Using VASP at the PBEsol level, we obtain the change in volume per atom and distance to the site's neighbours for 11 point defects in crystals that contain palladium. The table below summarizes them.

```
crystal   crystal structure                                            defect  change in volume (%)  mean distance to neighbours (Å)
LuPd3            Cu3Au type                                            25% Ti                 -2.68                           2.7606
PdPtSi2              P2_1/m   6.25% Al, −2% biaxial strain in the (100) plane                  0.08                           2.6048
Ti2AuPd                Pmm2                                          12.5% Ga                 -0.52                           2.7798
CoNiPd                 P3m1                                            25% Mn                  1.42                           2.5795
GaPd5As              P4/mmm                        Zn-doped, cell of 28 atoms                 -0.04                           2.7561
CuPdP                 P-62m                                           11.1% S                  0.61                           2.5049
In7Pd3                Im-3m                        Sn-doped, cell of 40 atoms                  0.11                           2.7396
CoPdSO                  R3m                         F-doped, cell of 28 atoms                  0.67                           2.1076
AuPd                   R-3m  12.5% Pt, +1% biaxial strain in the (0001) plane                 -0.43                           2.8082
AuPd2Sn2               P3m1                        In-doped, cell of 30 atoms                 -0.26                           2.7150
TiPdSi2              P2_1/m                                            25% Nb                  0.40                           2.6445
```

A larger change in volume per atom tends to go with a smaller distance to the site's neighbours in this table. Compare AuPd with 12.5% Pt with LuPd3 with 25% Ti. The change in volume per atom of AuPd with 12.5% Pt is larger (-0.43 % against -2.68 %), while its distance to the site's neighbours is larger (2.8082 Å against 2.7606 Å). Averaged over the 3 crystals that contain gold, the distance to the site's neighbours is 2.7677 Å. For the rest of the table it is 2.5872 Å.